None of the values in this table are measured. The work function and density of states near the Fermi level of these 12 films with (100) faces come from revPBE calculations carried out in GPAW 26.7.0. Before these calculations, the structures had been relaxed with PBE, which is not the method used for the values here.

```
crystal          crystal structure                     film  work function (eV)  DOS within 0.2 eV of the Fermi level (states/eV per atom)
Co2MoB4(100)                  Immm                    7.6 Å                5.06                                                        0.5
CoMoSi(100)                   Pnma                   12.1 Å                4.68                                                        1.0
AlCu3(100)                    Pmmn                    6.4 Å                4.61                                                        0.4
Ni4Si3Ge(100)                    –  10 Å, Ge at the surface                4.55                                                        0.4
TiNiSi2(100)                Pmn2_1                    3.8 Å                4.40                                                        0.6
FeRh2Sb(100)                I4/mmm                    8.1 Å                4.32                                                        0.8
LaRhGe3(100)                  I4mm                    8.9 Å                3.91                                                        0.5
WMo6(100)                     C2/m                    9.0 Å                3.85                                                        0.8
HgPtPb4(100)                  I422                    7.6 Å                3.65                                                        0.5
Na2Fe2SnAs(100)                  –   8 Å, Sn at the surface                3.39                                                        0.9
Na2GaFe2As(100)                  –   8 Å, Ga at the surface                3.18                                                        0.7
NaFeAs(100)                      –   8 Å, As at the surface                3.08                                                        0.5
```

The largest work function in the table belongs to Co2MoB4(100), at 5.06 eV, and the smallest to NaFeAs(100), at 3.08 eV. If you look for a link between work function and density of states near the Fermi level in these data, you will not find a clear one.

The mean work function is 3.22 eV for the 3 crystals that contain sodium and 4.34 eV for all the others. A similar work function does not mean a similar density of states near the Fermi level. For LaRhGe3(100) the values are 3.91 eV and 0.5 states/eV per atom, for WMo6(100) they are 3.85 eV and 0.8 states/eV per atom.